Listed below are 14 point defects in crystals that contain oxygen with their maximum shift of a host atom and gap between filled and empty levels, all calculated with PBEsol in the unnamed code.

```
crystal      crystal structure                                             defect  max. shift of a host atom (Å)  gap between filled and empty levels (eV)
CsIO3                      R3m                   O interstitial, cell of 36 atoms                          0.451                                     1.942
Ga3PO7                     R3m          O vacancy (3-fold site), cell of 32 atoms                          0.696                                     2.701
NaLiNb2O6                   R3                  Li interstitial, cell of 41 atoms                          0.421                                     0.000
Na4SnO4                    P-1          O vacancy (site 3 of 4), cell of 35 atoms                          0.567                                     1.355
Cd3Cu2Sn3O8                 C2  Cd-on-Sn antisite (site 1 of 2), cell of 32 atoms                          0.461                                     0.469
SrTiO3                  I4/mcm                   O interstitial, cell of 41 atoms                          0.701                                     1.952
ScAlIn2O6                P-6m2                       Sc vacancy, cell of 39 atoms                          0.521                                     0.000
MgNiO3                     R-3                   O interstitial, cell of 41 atoms                          0.748                                     1.039
Ba2HfTiO6                Fm-3m                   H interstitial, cell of 41 atoms                          0.195                                     0.000
Cu2O                     Pn-3m                        O vacancy, cell of 23 atoms                          0.322                                     0.932
MgO                   wurtzite                  Mg interstitial, cell of 37 atoms                          0.788                                     0.000
NaTi2BiO6                   R3  Bi-on-Ti antisite (6-fold site), cell of 40 atoms                          0.371                                     0.000
In2CdO4                 spinel                  Ti interstitial, cell of 29 atoms                          3.031                                     0.000
Rb2IBrO6                   R3m                   O interstitial, cell of 31 atoms                          0.736                                     1.280
```

Comparing maximum shift of a host atom with gap between filled and empty levels across the entries reveals no clear pattern. Among all entries, the Ti interstitial in In2CdO4 shows the largest maximum shift of a host atom (3.031 Å) and the H interstitial in Ba2HfTiO6 the smallest (0.195 Å).